# Calculated band gap, elastic constant C12 and longitudinal speed of sound for crystals of space group P-4m2 that contain arsenic

For 16 crystals of space group P-4m2 that contain arsenic, band gap, elastic constant C12 and longitudinal speed of sound were calculated with PBEsol using VASP. The results are listed below.

| crystal | band gap (eV) | C12 (GPa) | longitudinal speed of sound (km/s) |
|---|---|---|---|
| InBAs2 | 0.000 | 38.27 | 4.97 |
| Al3CuAs2S2 | 1.144 | 36.67 | 5.93 |
| Al3CuAs2Se2 | 0.927 | 34.43 | 5.25 |
| Al4As3P | 1.217 | 31.75 | 6.20 |
| Al3CuAs2Te2 | 0.752 | 30.44 | 4.81 |
| In4SbAsP2 | 0.000 | 29.34 | 4.15 |
| GaIn3As4 | 0.000 | 28.00 | 4.18 |
| Ga2AsP | 1.046 | 26.53 | 5.44 |
| Al3GaSb2As2 | 0.744 | 26.10 | 4.94 |
| Al3InSb2As2 | 0.820 | 25.66 | 4.70 |
| In2BiAs | 0.000 | 25.65 | 3.22 |
| Al4Sb3As | 0.829 | 25.27 | 4.89 |
| Al2Ga2SbAs3 | 0.656 | 24.89 | 4.99 |
| Al4Bi3As | 0.000 | 24.07 | 3.76 |
| In4Sb3As | 0.000 | 22.20 | 3.62 |
| LiIn3As2Se2 | 0.300 | 20.25 | 3.65 |

The table shows a tendency for band gap to be larger where longitudinal speed of sound is higher. The tendency does not hold for InBAs2 and Al3InSb2As2. With longitudinal speed of sound values of 4.97 km/s and 4.70 km/s, the band gap of InBAs2 is smaller: 0.000 eV against 0.820 eV. GaIn3As4 and LiIn3As2Se2 also break the tendency. GaIn3As4 has the higher longitudinal speed of sound of the two, 4.18 km/s against 3.65 km/s, but its band gap of 0.000 eV is smaller than the 0.300 eV of LiIn3As2Se2. Band gap decreases steadily down the group: Al3CuAs2S2 1.144 eV, Al3CuAs2Se2 0.927 eV, Al3CuAs2Te2 0.752 eV.

Band gaps from PBEsol are typically underestimated relative to measurement.